Crystals of three elements: degree of spin polarisation near the Fermi level and density of states near the Fermi level

Each row is one of 16 crystals of three elements. The columns give the degree of spin polarisation near the Fermi level and density of states near the Fermi level. These were calculated in VASP with PBE.

```json
[
  {"crystal": "TiNbO4", "structure": "R-3m", "degree of spin polarisation (%)": 97.23, "DOS within 0.2 eV of the Fermi level (states/eV per atom)": 0.657},
  {"crystal": "K3ErI6", "structure": "Fm-3m", "degree of spin polarisation (%)": 92.81, "DOS within 0.2 eV of the Fermi level (states/eV per atom)": 0.853},
  {"crystal": "MnBiO3", "structure": "P4mm", "degree of spin polarisation (%)": 79.39, "DOS within 0.2 eV of the Fermi level (states/eV per atom)": 0.155},
  {"crystal": "CoCuPt", "structure": "half-Heusler", "degree of spin polarisation (%)": 77.15, "DOS within 0.2 eV of the Fermi level (states/eV per atom)": 1.362},
  {"crystal": "Ni2PdPt", "structure": "Pmmm", "degree of spin polarisation (%)": 65.93, "DOS within 0.2 eV of the Fermi level (states/eV per atom)": 1.511},
  {"crystal": "Mn2CuO3", "structure": "I4/mmm", "degree of spin polarisation (%)": 60.45, "DOS within 0.2 eV of the Fermi level (states/eV per atom)": 0.438},
  {"crystal": "GaFe3C", "structure": "Pm-3m", "degree of spin polarisation (%)": 54.45, "DOS within 0.2 eV of the Fermi level (states/eV per atom)": 0.830},
  {"crystal": "YFe2Sb2", "structure": "I4/mmm", "degree of spin polarisation (%)": 45.06, "DOS within 0.2 eV of the Fermi level (states/eV per atom)": 0.689},
  {"crystal": "Mn2PdRh", "structure": "P4/mmm", "degree of spin polarisation (%)": 43.50, "DOS within 0.2 eV of the Fermi level (states/eV per atom)": 0.551},
  {"crystal": "MnCoB2", "structure": "Amm2", "degree of spin polarisation (%)": 36.80, "DOS within 0.2 eV of the Fermi level (states/eV per atom)": 0.714},
  {"crystal": "TiAl2Co", "structure": "P3m1", "degree of spin polarisation (%)": 30.46, "DOS within 0.2 eV of the Fermi level (states/eV per atom)": 0.765},
  {"crystal": "MnAgP", "structure": "P-62m", "degree of spin polarisation (%)": 29.29, "DOS within 0.2 eV of the Fermi level (states/eV per atom)": 0.823},
  {"crystal": "BaCr2As2", "structure": "I4/mmm", "degree of spin polarisation (%)": 26.02, "DOS within 0.2 eV of the Fermi level (states/eV per atom)": 0.726},
  {"crystal": "CrNi6Mo", "structure": "Pmm2", "degree of spin polarisation (%)": 24.68, "DOS within 0.2 eV of the Fermi level (states/eV per atom)": 1.069},
  {"crystal": "FeNi2Rh", "structure": "Pmm2", "degree of spin polarisation (%)": 9.96, "DOS within 0.2 eV of the Fermi level (states/eV per atom)": 0.903},
  {"crystal": "LaCo2As2", "structure": "I4/mmm", "degree of spin polarisation (%)": 3.61, "DOS within 0.2 eV of the Fermi level (states/eV per atom)": 0.601}
]
```

The degree of spin polarisation near the Fermi level and the density of states near the Fermi level show no clear relation in this table. Mean degree of spin polarisation near the Fermi level of the 3 crystals that contain oxygen: 79.02 %. Mean degree of spin polarisation near the Fermi level of the others: 41.52 %.